Computed Young's modulus and effective hole mass for crystals of space group P4/mmm

The table lists the Young's modulus and effective hole mass of 9 crystals of space group P4/mmm, calculated with PBEsol in VASP 6.6.1.

| crystal | Young's modulus (GPa) | hole mass (mₑ) |
|---|---|---|
| Ba2TeS | 53 | 0.379 |
| InAlN2 | 338 | 0.410 |
| HfTiPb2O6 | 244 | 0.430 |
| RbMg4As2P | 43 | 0.696 |
| RbLiI2 | 17 | 0.837 |
| YBi2ClO4 | 102 | 0.918 |
| CsMg4As2P | 50 | 1.040 |
| Rb2MgZnF6 | 106 | 1.171 |
| Ca2ZrTiO6 | 245 | 1.443 |

Across the table, the Young's modulus ranged from 17 GPa for RbLiI2 to 338 GPa for InAlN2. In this set, the Young's modulus did not follow the effective hole mass in any clear way. For the 3 entries that contain rubidium, the mean Young's modulus came to 55 GPa. For the others it came to 172 GPa.

The calculations gave no information on whether each crystal can actually be made. Some of them exist only on paper.